**Calculated density of states near the Fermi level, maximum atomic orbital moment and maximum atomic spin moment of crystals of three elements**

Calculations with r2SCAN+SOC, run in VASP, supplied the density of states near the Fermi level, maximum atomic orbital moment and maximum atomic spin moment of the 14 crystals of three elements collected in the table below. All values refer to crystal structures that were relaxed beforehand with r2SCAN. The mean atomic mass listed in the table is not a result of the calculations. It follows directly from the chemical formula.

| crystal | DOS within 0.2 eV of the Fermi level (states/eV per atom) | max. orbital moment of an atom (μB) | mean atomic mass (u) | max. spin moment of an atom (μB) |
|---|---|---|---|---|
| MnAlCu2 (Heusler) | 0.3 | 0.00 | 52 | 3.8 |
| MgVN2 (P3m1) | 0.3 | 0.01 | 26 | 1.0 |
| Mn5Al4Ga (P4/mmm) | 0.5 | 0.01 | 45 | 3.3 |
| SrVO3 (cubic perovskite) | 0.3 | 0.02 | 37 | 1.0 |
| CdCoO2 (P4/mmm) | 0.2 | 0.03 | 51 | 2.7 |
| MnCo2Sn (Heusler) | 0.5 | 0.03 | 73 | 3.5 |
| CrAg2O2 (P-3m1) | 0.4 | 0.03 | 60 | 2.7 |
| Al4CoNi3 (P4/mmm) | 0.4 | 0.04 | 43 | 1.0 |
| Fe2PtSn (F-43m) | 0.4 | 0.04 | 106 | 3.1 |
| Fe2CoGe (F-43m) | 0.7 | 0.05 | 61 | 2.8 |
| InFeCo2 (Heusler) | 0.6 | 0.05 | 72 | 3.0 |
| MnAlFe2 (Heusler) | 0.9 | 0.06 | 48 | 2.7 |
| FeNiPt2 (P4/mmm) | 0.6 | 0.07 | 126 | 3.4 |
| ZnFeCo2 (Heusler) | 0.8 | 0.07 | 60 | 2.8 |

Among the 4 entries that contain manganese, the mean maximum atomic spin moment is 3.3 μB, while for the others it is 2.4 μB. As a rule, crystals with a larger maximum atomic spin moment here also have a higher mean atomic mass, though the pattern is not without exceptions. The comparison between Mn5Al4Ga and CrAg2O2 breaks the pattern. The maximum atomic spin moment is 3.3 μB for Mn5Al4Ga and 2.7 μB for CrAg2O2, but the mean atomic mass of Mn5Al4Ga, 45 u, is lower than the 60 u found for CrAg2O2.